For 6 crystals of two elements, elastic constant C44, estimated Vickers hardness, density and minimum direct gap were calculated with optB88-vdW, using CP2K 2026.2. The results are tabulated below.

```
crystal,structure,C44 (GPa),estimated Vickers hardness (GPa),density (g/cm³),minimum direct gap (eV)
AlN,zinc blende,187.3,19.06,3.2,4.443
GaN,wurtzite,87.0,15.31,5.8,1.573
GaN,zinc blende,142.0,15.16,5.8,1.406
AlP,zinc blende,65.0,7.62,2.3,3.329
GaP,zinc blende,63.0,7.56,4.0,1.346
AlSb,zinc blende,38.1,4.57,4.1,1.373
```

A higher estimated Vickers hardness generally goes with a higher elastic constant C44, though not in every case. GaN (wurtzite) and GaN (zinc blende) break the pattern. Estimated Vickers hardness: 15.31 GPa for GaN (wurtzite), 15.16 GPa for GaN (zinc blende). Elastic constant C44: 87.0 GPa for GaN (wurtzite), 142.0 GPa for GaN (zinc blende), so the elastic constant C44 of GaN (wurtzite) is lower. The highest elastic constant C44 in the table belongs to AlN (187.3 GPa), the lowest to AlSb (38.1 GPa). Mean elastic constant C44: 138.8 GPa for the 3 crystals that contain nitrogen, 55.4 GPa for the rest.